### Crystals of space group P-3m1: calculated volume per atom and density

Listed below are 9 crystals of space group P-3m1 together with their volume per atom and density, as calculated with PBE in VASP 6.6.1. Unlike the other columns, the mean atomic mass is not calculated but read off from the formula.

```json
[
  {"crystal": "CaSi2Sb2", "mean atomic mass (u)": 68, "volume per atom (Å³)": 25.62, "density (g/cm³)": 4.40},
  {"crystal": "Nb2MoTe6", "mean atomic mass (u)": 116, "volume per atom (Å³)": 28.14, "density (g/cm³)": 6.87},
  {"crystal": "V2SiN2", "mean atomic mass (u)": 32, "volume per atom (Å³)": 11.01, "density (g/cm³)": 4.76},
  {"crystal": "Si3B2", "mean atomic mass (u)": 21, "volume per atom (Å³)": 12.16, "density (g/cm³)": 2.89},
  {"crystal": "Nb2As3", "mean atomic mass (u)": 82, "volume per atom (Å³)": 19.13, "density (g/cm³)": 7.13},
  {"crystal": "Al2P3", "mean atomic mass (u)": 29, "volume per atom (Å³)": 16.35, "density (g/cm³)": 2.98},
  {"crystal": "Li3H8", "mean atomic mass (u)": 3, "volume per atom (Å³)": 7.95, "density (g/cm³)": 0.55},
  {"crystal": "Tb2GeO", "mean atomic mass (u)": 102, "volume per atom (Å³)": 19.23, "density (g/cm³)": 8.78},
  {"crystal": "Sn2Bi2Te", "mean atomic mass (u)": 157, "volume per atom (Å³)": 32.80, "density (g/cm³)": 7.93}
]
```

- On the whole, the mean atomic mass is higher in crystals whose volume per atom is larger, although not in every case.
- A counterexample is provided by CaSi2Sb2 and Nb2As3. With a volume per atom of 25.62 Å³, CaSi2Sb2 lies above Nb2As3 at 19.13 Å³, but its mean atomic mass, at 68 u, is lower than the 82 u found for Nb2As3.
- Of the crystals in the table, Sn2Bi2Te has the largest volume per atom, at 32.80 Å³, and Li3H8 the smallest, at 7.95 Å³.

The calculated densities are likely slightly too low, because PBE usually gives volumes slightly larger than measured.